# How crystals that contain iron compare in transverse speed of sound and shear modulus

What follows are the calculated transverse speed of sound and shear modulus of 10 crystals that contain iron. The method was PET-OMat-S, and the program was UPET.

| crystal | structure | transverse speed of sound (km/s) | shear modulus (GPa) |
|---|---|---|---|
| BaFeHgAs2 | I-4m2 | 1.5 | 17 |
| Fe2NiCu4Pt | Amm2 | 2.3 | 55 |
| FeCoRuGe | F-43m | 2.5 | 58 |
| NbFeBi | half-Heusler | 2.5 | 66 |
| FeNiPdPt | Pmmm | 2.6 | 84 |
| FeCo8Se6S2 | I4/mmm | 2.6 | 45 |
| FeCoPd2 | Pmmm | 2.7 | 75 |
| V2FePd | P4/mmm | 2.7 | 64 |
| La2CrFeO6 | Fm-3m | 3.6 | 87 |
| MnFe2Co3P3 | Amm2 | 3.7 | 98 |

- Of all the crystals here, MnFe2Co3P3 has the highest shear modulus, at 98 GPa. BaFeHgAs2 has the lowest, at 17 GPa.
- Crystals with a higher shear modulus tend to have a higher transverse speed of sound as well.
- Compare FeCoRuGe with FeCo8Se6S2. The shear modulus is 58 GPa for FeCoRuGe and 45 GPa for FeCo8Se6S2. The transverse speed of sound is 2.5 km/s for FeCoRuGe and 2.6 km/s for FeCo8Se6S2. So FeCoRuGe has the higher shear modulus but the lower transverse speed of sound.